# Calculated volumes per atom of crystals of space group P-62m

The table lists volumes per atom for 7 crystals of space group P-62m, calculated with PBEsol in VASP. Unlike the other columns, mean atomic mass needs no calculation beyond the formula.

\begin{tabular}{lrr}
\hline
crystal & volume per atom (Å³) & mean atomic mass (u) \\
\hline
Pt2Ge & 15.22 & 154.26 \\
NbReSi & 14.67 & 102.40 \\
Cu5Au & 12.41 & 85.78 \\
La2O3 & 22.34 & 65.16 \\
YAlNi & 17.60 & 58.19 \\
Ni2P & 10.77 & 49.45 \\
MgTi2 & 18.04 & 40.01 \\
\hline
\end{tabular}

In this table the mean atomic mass and the volume per atom show no clear relation.